### A table of band gap, shear modulus and volume per atom for crystals that contain zirconium

For 10 crystals that contain zirconium we list here the band gap, shear modulus and volume per atom, which were obtained from calculations with r2SCAN+D3(BJ)-ATM, carried out in the unnamed code.

<table>
<tr><th>crystal</th><th>structure</th><th>band gap (eV)</th><th>shear modulus (GPa)</th><th>volume per atom (Å³)</th></tr>
<tr><td>ZrN</td><td>rock salt</td><td>0.000</td><td>162.5</td><td>11.982</td></tr>
<tr><td>ZrSiO4</td><td>Cmmm</td><td>1.964</td><td>134.1</td><td>10.244</td></tr>
<tr><td>ZrHf3N4</td><td>Cmmm</td><td>0.000</td><td>164.2</td><td>11.644</td></tr>
<tr><td>ZrC</td><td>rock salt</td><td>0.000</td><td>174.3</td><td>12.985</td></tr>
<tr><td>ZrTa3C4</td><td>Pm-3m</td><td>0.000</td><td>232.1</td><td>11.449</td></tr>
<tr><td>ZrHfO4</td><td>Pmmn</td><td>4.785</td><td>69.7</td><td>11.126</td></tr>
<tr><td>Zr2CN</td><td>P4/mmm</td><td>0.000</td><td>184.1</td><td>12.474</td></tr>
<tr><td>ZrSiO4</td><td>P-42_1m</td><td>3.248</td><td>109.6</td><td>10.125</td></tr>
<tr><td>Ba2ZrHfO6</td><td>P4/mmm</td><td>3.944</td><td>106.4</td><td>14.639</td></tr>
<tr><td>ZrSi3O8</td><td>P2/m</td><td>1.751</td><td>171.7</td><td>8.935</td></tr>
</table>

Among these crystals the shear modulus is highest for ZrTa3C4, at 232.1 GPa, and lowest for ZrHfO4, at 69.7 GPa. Comparing the shear modulus with the band gap, one finds that a higher shear modulus goes with a smaller band gap in most of the table. A departure from this tendency is seen for ZrSi3O8 and ZrN. Of the two, ZrSi3O8 has the higher shear modulus, 171.7 GPa compared with 162.5 GPa, whereas its band gap, 1.751 eV, is larger than the 0.000 eV of ZrN. Grouping the crystals shows a mean shear modulus of 196.8 GPa for the 3 that contain carbon, set against 131.2 GPa for all the others.